Crystals of space group P3m1: band gaps

For 9 crystals of space group P3m1, we calculated the band gaps with optB86b-vdW, running VASP 6.6.1. Here is what came out. All geometries come from an earlier relaxation with PBEsol. The mean atomic mass is not a calculated result. It follows directly from the formula.

| crystal | mean atomic mass (u) | band gap (eV) |
|---|---|---|
| Pt5Ru2Si2Ge2 | 125 | 0.000 |
| Co2Pt3Ru2Si2Ge2 | 101 | 0.000 |
| CdHgS2 | 94 | 0.190 |
| Al2InSb3 | 89 | 0.543 |
| Ga5BAs6 | 67 | 0.000 |
| Al2InAs3 | 66 | 0.818 |
| TaNb3CN3 | 64 | 0.000 |
| Al2InP3 | 44 | 1.387 |
| AlGa2N3 | 35 | 2.351 |

As a rough rule here, the higher the mean atomic mass, the smaller the band gap. A case that breaks the pattern is Al2InSb3 next to TaNb3CN3. Its mean atomic mass is higher, 89 u compared with 64 u, and still its band gap is larger, 0.543 eV compared with 0.000 eV. Splitting the table, we find a mean band gap of 1.275 eV for the 4 crystals that contain aluminium and 0.038 eV for the others. The series Al2InP3 1.387 eV, Al2InAs3 0.818 eV, Al2InSb3 0.543 eV changes one element down a group, and the band gap goes down every time.